### Values of transverse speed of sound and density of states near the Fermi level calculated for crystals that contain gallium

For 8 crystals that contain gallium, the transverse speed of sound and density of states near the Fermi level given below were calculated with PBEsol in VASP.

| crystal | structure | transverse speed of sound (km/s) | DOS within 0.2 eV of the Fermi level (states/eV per atom) |
|---|---|---|---|
| GaFe | CsCl type | 3.2 | 1.158 |
| Sc2GaCo | P4/mmm | 3.0 | 0.533 |
| Ga2SbP | P3m1 | 2.7 | 0.055 |
| Ga3As2N | P3m1 | 2.6 | 0.100 |
| Al3Ga | Cmmm | 2.4 | 0.389 |
| GaRu3 | Cu3Au type | 2.2 | 1.468 |
| LiGa3 | Cu3Au type | 2.0 | 0.343 |
| Na2GaIn | F-43m | 1.8 | 0.216 |

The transverse speed of sound ranges from 1.8 km/s for Na2GaIn to 3.2 km/s for GaFe. Between the transverse speed of sound and the density of states near the Fermi level of these crystals there is no clear connection.